We begin with a table of 10 crystals that contain silver and their formation energy, density and band gap. The values come from calculations with r2SCAN, carried out in VASP 6.6.1. It should be kept in mind that these calculations say nothing about whether every crystal here can be made. Some are known only as calculated structures.

| crystal | formation energy (eV/atom) | density (g/cm³) | band gap (eV) |
|---|---|---|---|
| Ag4BC3 (P-6m2) | 0.751 | 7.2 | 0.0 |
| AlCu2Ag (F-43m) | −0.052 | 8.0 | 0.0 |
| NbAg2AsO6 (R32) | −1.131 | 5.5 | 0.3 |
| ScAg2BiS4 (P2/m) | −0.840 | 5.9 | 1.1 |
| In2CuAgTe2Se2 (C2) | −0.442 | 5.8 | 0.2 |
| K2AgSbS4 (Fddd) | −0.741 | 3.1 | 1.9 |
| Ca2AgAu3Si2S8 (P2) | −0.906 | 4.9 | 1.3 |
| Ag8S (Immm) | 0.143 | 8.5 | 0.0 |
| NiCu4AgSn2 (Pm) | 0.044 | 9.4 | 0.0 |
| CsRbAgSbCl6 (F-43m) | −1.484 | 3.6 | 1.6 |

The band gap and the density tend to move in opposite directions: where the band gap is larger, the density is mostly lower. We should not read too much into this tendency. For ScAg2BiS4 the band gap is 1.1 eV and for NbAg2AsO6 it is 0.3 eV, so ScAg2BiS4 has the larger band gap. Its density, however, is higher, at 5.9 g/cm³ against 5.5 g/cm³. The mean band gap is 0.1 eV for the 3 crystals that contain copper, and 0.9 eV for those that do not.